Minimum direct gaps for a set of crystals of space group Imm2

For this part of the work we calculated the minimum direct gaps of 9 crystals of space group Imm2, using PBEsol as implemented in SIESTA, and the results are collected in the table below. The structures used here were relaxed beforehand with PBE. The column for mean atomic mass is derived from the formulas alone and required no calculation.

| crystal | mean atomic mass (u) | minimum direct gap (eV) |
|---|---|---|
| ZnCd4Te5 | 115.30 | 0.614 |
| In5AsP4 | 77.29 | 0.228 |
| Ga2In3As2P3 | 72.67 | 0.174 |
| Al5SbAs3P | 51.24 | 1.064 |
| SiGe | 50.36 | 1.140 |
| YScInN3 | 48.45 | 1.442 |
| BaCaZr2O6 | 45.59 | 3.605 |
| YAlGaN3 | 37.94 | 1.324 |
| LaYAl2O6 | 37.78 | 4.098 |

There is a general tendency for the mean atomic mass to be lower where the minimum direct gap is larger, even if not every crystal follows it. This tendency does not hold everywhere. ZnCd4Te5 has a larger minimum direct gap than Ga2In3As2P3 (0.614 eV against 0.174 eV), yet its mean atomic mass of 115.30 u is higher than the 72.67 u of Ga2In3As2P3. On average, the minimum direct gap is 0.489 eV among the 3 crystals that contain phosphorus, compared with 2.037 eV among the rest of the table.